We calculated the volume per atom, band gap and density of 10 crystals of space group P3_221 with LDA in VASP 6.6.1. The table collects the results. The mean atomic mass follows from the formula and is not a calculated result.

| crystal | volume per atom (Å³) | band gap (eV) | density (g/cm³) | mean atomic mass (u) |
|---|---|---|---|---|
| HgTe | 28.8 | 0.3 | 9.4 | 164.09 |
| CdSe | 23.5 | 0.3 | 6.8 | 95.69 |
| Te | 31.5 | 0.0 | 6.7 | 127.60 |
| GeTe2 | 30.1 | 0.0 | 6.0 | 109.28 |
| Se | 23.0 | 0.2 | 5.7 | 78.97 |
| SnO2 | 14.7 | 1.4 | 5.7 | 50.24 |
| GeSe2 | 25.0 | 0.8 | 5.1 | 76.86 |
| SiO2 | 12.3 | 5.8 | 2.7 | 20.03 |
| S | 21.2 | 1.4 | 2.5 | 32.06 |
| TiO2 | 19.3 | 3.4 | 2.3 | 26.62 |

In general, the volume per atom is larger for crystals whose mean atomic mass is higher. One exception is HgTe, whose mean atomic mass (164.09 u) is higher than that of Te (127.60 u) while its volume per atom (28.8 Å³) is smaller than that of Te (31.5 Å³). In the table, the largest volume per atom belongs to Te (31.5 Å³) and the smallest volume per atom to SiO2 (12.3 Å³). Band gaps calculated with LDA are usually smaller than measured ones.